Crystals of space group Pmn2_1 with their calculated band gap, lattice parameter a and density

Below are 8 crystals of space group Pmn2_1 with their band gap, lattice parameter a and density. The values come from rVV10 calculations run in the unnamed code.

```
crystal	band gap (eV)	a (Å)	density (g/cm³)
SnPbSeS	0.4	4.265	6.4
Pb2SeS	0.4	4.340	7.5
GeSnTe2	0.2	4.399	5.8
WTe2	0.0	3.566	9.0
WSe2	0.0	3.355	8.6
ZrPtSi2	0.0	4.118	8.8
TiPtSi2	0.0	4.062	8.4
HfPtSi2	0.0	4.131	11.2
```

The lattice parameter a mostly follows the band gap. A larger band gap usually comes with a larger lattice parameter a. Compare SnPbSeS with GeSnTe2. With 0.4 eV against 0.2 eV, SnPbSeS has the larger band gap. Its lattice parameter a, however, is smaller, at 4.265 Å against 4.399 Å.